## Table of effective hole mass and band gap for crystals that contain oxygen

VASP calculations with MS2 gave the effective hole mass and band gap of the 6 crystals that contain oxygen in the table. Structures were relaxed beforehand with PBE.

```
crystal    structure  hole mass (mₑ)  band gap (eV)
Ti2GePbO6       I4mm             0.9           1.97
TiSiSn2O8       Immm             1.6           2.09
YTaO4          P-4m2             1.4           2.53
LaAl2BiO6      I-42m             1.3           2.57
YTaO4          I-4m2             2.9           2.64
YTaO4           P2/c             2.1           4.22
```

No crystal in the table exceeds YTaO4 (P2/c) in band gap (4.22 eV), and none falls below Ti2GePbO6 (1.97 eV). In this table, a larger band gap usually comes with a larger effective hole mass. The tendency fails for LaAl2BiO6 compared with TiSiSn2O8. Its band gap is larger (2.57 eV against 2.09 eV), but its effective hole mass is smaller (1.3 mₑ against 1.6 mₑ). If the table is split, the 3 crystals that contain tantalum come to a mean band gap of 3.13 eV, the rest to 2.21 eV.